Listed here are 11 crystals that contain sulfur with their density and effective hole mass, all calculated with PBE+D3(BJ) using SIESTA.

```
crystal      structure  density (g/cm³)  hole mass (mₑ)
Sn3Se5S             R3            5.687           0.573
Li2Bi2SO3         Imm2            5.550           0.744
In4Se3S          P-6m2            5.263           0.114
ZnIn4HgS8        F-43m            5.161           0.942
Cd4S3O           P-43m            5.111           0.221
In2SeS             R3m            5.040           0.142
Ga3In3Se4S2         Cm            5.000           0.167
GaInSeS          P-6m2            4.835           0.362
Zn5CdS6           P3m1            4.348           0.607
SnS2             Fd-3m            4.302           0.735
Mg4CdS5            R3m            2.633           0.635
```

Within this set of crystals, the density cannot be read off from the effective hole mass.